Point defects in crystals that contain oxygen compared by maximum atomic spin moment and gap between filled and empty levels

For 11 point defects in crystals that contain oxygen, the table gives the maximum atomic spin moment and gap between filled and empty levels as calculated with rSCAN in VASP. Before these calculations, we relax the crystal structures with PBEsol.

```
crystal    crystal structure                                      defect  max. spin moment of an atom (μB)  gap between filled and empty levels (eV)
Li2TaNbO6                 R3                  Mo-doped, cell of 40 atoms                              0.72                                      0.00
HfZn2GeO6                 R3                  Nb-doped, cell of 40 atoms                              0.76                                      0.00
LiTaGeO5                C2/c                  Ga-doped, cell of 32 atoms                              0.23                                      0.00
HfTi3O8                 Immm  Ti vacancy (site 1 of 2), cell of 35 atoms                              0.51                                      0.00
Si3Bi2O9              P6_3/m                  Pb-doped, cell of 28 atoms                              0.23                                      0.04
SiGe2SnO8                 C2                  Al-doped, cell of 24 atoms                              0.28                                      0.22
GaAgO2                  R-3m            O interstitial, cell of 29 atoms                              0.64                                      0.55
Li2MnSiO4              I-42m         Si-on-Mn antisite, cell of 32 atoms                              4.46                                      0.95
GeO2                  P3_221                Ge vacancy, cell of 26 atoms                              0.87                                      1.09
CuCrO2                  C2/m                 O vacancy, cell of 31 atoms                              2.89                                      1.26
NiO                     R-3m                  Cd-doped, cell of 28 atoms                              1.55                                      2.01
```

The maximum atomic spin moment and the gap between filled and empty levels mostly go up together in this table. The tendency fails for Nb-doped HfZn2GeO6 against Al-doped SiGe2SnO8: the maximum atomic spin moment of Nb-doped HfZn2GeO6 is larger (0.76 μB versus 0.28 μB), and still its gap between filled and empty levels is smaller (0.00 eV versus 0.22 eV).